### Point defects in crystals that contain zinc: gap between filled and empty levels, outward shift of the neighbours and maximum shift of a host atom

Below are the gap between filled and empty levels, outward shift of the neighbours and maximum shift of a host atom of 7 point defects in crystals that contain zinc, all calculated in GPAW at the PBE level.

```
crystal     crystal structure                                                              defect  gap between filled and empty levels (eV)  mean outward shift of neighbours (Å)  max. shift of a host atom (Å)
ZnSiCl6                   R-3                                 Si-on-Zn antisite, cell of 32 atoms                                       1.7                                 0.065                          0.071
ZnO                      Immm  O vacancy, −1% biaxial strain in the (110) plane, cell of 31 atoms                                       1.3                                −0.065                          0.071
Mg3ZnF8                  Pmmm                          Mg vacancy (site 3 of 3), cell of 35 atoms                                       0.0                                 0.173                          0.195
Zn2CdSe3                 P3m1                          Zn vacancy (site 2 of 2), cell of 23 atoms                                       0.0                                −0.078                          0.261
Zn3Cd3TeS5               P3m1                           S vacancy (site 5 of 5), cell of 35 atoms                                       0.4                                −0.319                          0.477
ZnIn2S4                     –          S vacancy (next to 3 In and 1 Zn), sheet, cell of 27 atoms                                       1.0                                −0.264                          1.267
Zn5HgTeS5                P3m1                           S vacancy (site 5 of 5), cell of 35 atoms                                       0.0                                −0.324                          2.197
```

- The outward shift of the neighbours ranges from −0.324 Å for the S vacancy in Zn5HgTeS5 to 0.173 Å for the Mg vacancy in Mg3ZnF8.
- The outward shift of the neighbours mostly falls as the maximum shift of a host atom rises: a larger maximum shift of a host atom tends to come with a smaller outward shift of the neighbours.
- The trend fails for the Mg vacancy in Mg3ZnF8 against the O vacancy in ZnO. With the larger maximum shift of a host atom (0.195 Å against 0.071 Å), the Mg vacancy in Mg3ZnF8 has the larger outward shift of the neighbours (0.173 Å against −0.065 Å).
- The 3 crystals that contain sulfur have a mean outward shift of the neighbours of −0.302 Å, the others one of 0.024 Å.